# Layer spacing, minimum direct gap, mean nearest-neighbour distance and energy above the bulk of sheets that contain lead

This entry holds the layer spacing, minimum direct gap, mean nearest-neighbour distance and energy above the bulk of 9 sheets that contain lead, as calculated with LDA in SIESTA.

```
crystal,form,layer spacing (Å),minimum direct gap (eV),mean nearest-neighbour distance (Å),energy above the bulk (J/m²)
PbI2,4 layers,6.783,2.145,3.199,0.165
PbBi2Te4,2 layers,13.766,0.566,3.110,0.382
CdPbTe2,2 layers,8.173,0.873,2.845,0.342
PbSe,3 layers,5.854,0.897,2.827,0.471
SnPb2O3,2 layers,4.830,1.704,2.248,0.440
Sn3PbO4,2 layers,4.765,1.716,2.218,0.595
MgPbO2,4 layers,4.233,1.391,2.089,0.333
PbF4,3 layers,3.716,1.729,2.054,0.485
PbSeO3,2 layers,4.099,3.049,1.881,1.067
```

The largest minimum direct gap in the table belongs to PbSeO3 (3.049 eV), the smallest to PbBi2Te4 (0.566 eV). Crystals with a larger minimum direct gap tend to have a smaller layer spacing, though not in every case.

For PbI2 and MgPbO2 the order is different: PbI2 has the larger minimum direct gap (2.145 eV versus 1.391 eV), while its layer spacing (6.783 Å) is larger than that of MgPbO2 (4.233 Å). Averaged over the 4 crystals that contain oxygen, the minimum direct gap is 1.965 eV. For the rest it is 1.242 eV.